Crystals of space group Fm-3m: volume per atom, formation energy and density of states near the Fermi level

This table summarizes volume per atom, formation energy and density of states near the Fermi level of 12 crystals of space group Fm-3m, as computed at the r2SCAN level with the unnamed plane-wave code.

```
crystal    volume per atom (Å³)  formation energy (eV/atom)  DOS within 0.2 eV of the Fermi level (states/eV per atom)
ZrRuPb2O6                 13.27                      -1.912                                                      0.283
Sc6In2CN                  18.20                      -1.085                                                      0.343
Ca6SnBiN2                 23.28                      -1.077                                                      0.440
Ca6SiGeN2                 21.94                      -0.809                                                      0.768
Ti6AlSnC2                 14.80                      -0.693                                                      0.682
Ni3Sn                     12.60                      -0.079                                                      0.662
InAu6Sn                   18.71                      -0.031                                                      0.310
AgAu7                     17.49                      -0.031                                                      0.293
InAg7                     17.80                      -0.031                                                      0.191
Cu7Au                     12.32                       0.004                                                      0.295
InCu7                     12.69                       0.043                                                      0.229
GaSn3                     25.13                       0.261                                                      0.618
```

No clear relation between formation energy and density of states near the Fermi level is apparent in this table. Among the 3 crystals that contain nitrogen, the mean formation energy is -0.990 eV/atom. For all others it is -0.274 eV/atom. The highest formation energy in the table belongs to GaSn3 (0.261 eV/atom), the lowest to ZrRuPb2O6 (-1.912 eV/atom).

Whether each of these crystals can be synthesised is not settled by such calculations. Some of them exist only on paper.